# A table of change in volume per atom and distance to the site's neighbours for point defects in crystals that contain selenium

The table below lists the change in volume per atom and distance to the site's neighbours of 11 point defects in crystals that contain selenium, all calculated with optB88-vdW in CP2K.

```
crystal       crystal structure                                                               defect  change in volume (%)  mean distance to neighbours (Å)
WMo3Se3S5                    Pm                                           As-doped, cell of 24 atoms                 0.118                             2.57
MoTeSe                    P-6m2                    25% As, −0.75% biaxial strain in the (0001) plane                −1.315                             2.57
LiGa2CuSe4                  I-4                                           Ge-doped, cell of 32 atoms                 1.270                             2.60
Cd2TeSe                   P-4m2  As-doped, −2.4% biaxial strain in the (001) plane, cell of 32 atoms                −0.727                             2.62
NbMoSe4                   P-6m2                                                             6.25% Sb                −0.249                             2.78
WTeSe                     P-6m2                                           Nb-doped, cell of 24 atoms                 0.976                             2.80
Cd3Hg2Te3Se2                R3m                                           Bi-doped, cell of 30 atoms                 0.483                             2.88
WMoSe4                    P-6m2                                                               25% Sb                 4.186                             2.90
GeSb2Se4                    R3m                                           Cd-doped, cell of 28 atoms                −1.149                             2.91
NbWSe3S                    P3m1                                                             8.33% Bi                 1.741                             2.97
BiSbTe2Se                    Pm                                                             12.5% As                −3.606                             3.07
```

In this table, change in volume per atom and distance to the site's neighbours show no clear relation to each other.